Here we have 12 crystals that contain phosphorus, and the table gives their density, mean nearest-neighbour distance and formation energy as we calculate them with PBE in Quantum ESPRESSO 7.5. One column is not a calculated result: the mean atomic mass, which we read off the formula.

```
crystal     structure  density (g/cm³)  mean nearest-neighbour distance (Å)  mean atomic mass (u)  formation energy (eV/atom)
Ga4Sb3P         P-43m             5.09                                2.544                    84                     -0.1822
K2Zn3P2Cl2       Ima2             2.68                                2.518                    45                     -0.8025
LaP         rock salt             5.09                                3.026                    85                     -1.5997
CuGePF         P4/mmm             5.04                                2.232                    47                     -0.5362
AlInAsP           R3m             4.12                                2.486                    62                     -0.3510
Ga2AsP         Pmc2_1             4.58                                2.409                    61                     -0.3715
Al2GaSbP2        P3m1             3.58                                2.429                    51                     -0.3505
Ba2PbP2         P-4m2             5.28                                3.158                   109                     -0.6056
NbPO5          P4/nmm             3.84                                1.602                    29                     -2.4504
In4SbP3          Amm2             4.85                                2.618                    84                     -0.1640
V5P4Br4            Cm             4.73                                2.396                    54                     -0.4851
Al5InP6            Cm             2.78                                2.390                    36                     -0.5579
```

If we scan the density column, Ba2PbP2 comes out on top and K2Zn3P2Cl2 ends up at the bottom. If we compare any two crystals, the one with the higher mean atomic mass most often has the higher density as well. One exception shows up with AlInAsP and CuGePF: AlInAsP has the higher mean atomic mass (62 u against 47 u), and still its density is lower, 4.12 g/cm³ against 5.04 g/cm³. Compare AlInAsP with CuGePF. The atoms of AlInAsP are heavier, but each one also gets more space: 24.93 Å³ against 15.32 Å³. Since density is the mean atomic mass divided by the volume per atom, that extra space is what makes AlInAsP the less dense one. Group the 3 crystals that contain aluminium together, and their mean density comes to 3.49 g/cm³. The rest come to 4.58 g/cm³.